We list 9 point defects in crystals that contain oxygen in the table below. Each row shows the outward shift of the neighbours and maximum shift of a host atom of one crystal. These values were computed with rigid-ion Morse in LAMMPS.

```
crystal    crystal structure                                                                        defect  mean outward shift of neighbours (Å)  max. shift of a host atom (Å)
Mg4ZnO5                 R-3m                                           Mg-on-Zn antisite, cell of 40 atoms                                 0.013                          0.014
MgZn2O3                 P31m                             Mg-on-Zn antisite (site 2 of 2), cell of 36 atoms                                 0.021                          0.023
Mg3ZnO4                 C2/m                             Zn-on-Mg antisite (site 1 of 2), cell of 32 atoms                                -0.015                          0.017
SiGeO4                I4_1md                                           Si-on-Ge antisite, cell of 48 atoms                                -0.040                          0.044
Zr3TiO8                I-42m                             Ti-on-Zr antisite (8-fold site), cell of 24 atoms                                -0.015                          0.270
MgZnO2                  P3m1                                           Mg-on-Zn antisite, cell of 36 atoms                                 0.023                          0.026
ScAlO3                   R3c                                           Sc-on-Al antisite, cell of 40 atoms                                 0.107                          0.155
Mg2ZnO3                 Immm  Zn-on-Mg antisite, +1.5% biaxial strain in the (001) plane, cell of 30 atoms                                -0.015                          0.018
SiGeSn2O8                I-4                             Ge-on-Sn antisite (4-fold site), cell of 24 atoms                                -0.186                          0.213
```

The Sc-on-Al antisite in ScAlO3 has the largest outward shift of the neighbours in the table, at 0.107 Å. The Ge-on-Sn antisite in SiGeSn2O8 has the smallest, at -0.186 Å. In this table, the maximum shift of a host atom and the outward shift of the neighbours show no clear relation.